## A worked example: net spin moments per atom in crystals that contain lithium

We calculated the net spin moments per atom of 9 crystals that contain lithium with r2SCAN, running the calculations in VASP 6.6.1. The table gathers the results. The structures used here were relaxed beforehand with PBEsol, another method. Unlike the other values, the mean atomic mass is simply worked out from the formula of each crystal.

| crystal | structure | mean atomic mass (u) | net moment per atom (μB) |
|---|---|---|---|
| LiCr4AsO8 | I-4m2 | 30 | 0.00 |
| LiCr4SbO8 | I-4m2 | 33 | 0.00 |
| Li8VO6 | R-3 | 13 | 0.07 |
| LiNi3AgSbO8 | R3m | 39 | 0.21 |
| Li4In2CoAg | R3m | 53 | 0.22 |
| Li2Ta3MnO8 | R3m | 53 | 0.32 |
| Li2MnF6 | P-31m | 20 | 0.33 |
| Li4NbCo3O8 | R-3m | 27 | 0.62 |
| Li2VMn3O8 | R-3m | 26 | 0.82 |

Splitting the table helps here. Crystals that contain manganese, 3 in all, average 0.49 μB in net spin moment per atom, and the rest average 0.19 μB. It is worth checking whether net spin moment per atom and mean atomic mass are related. In this table they show no clear connection.

Calculations like these do not tell us whether all of these crystals can actually be made. Some of them exist only on paper.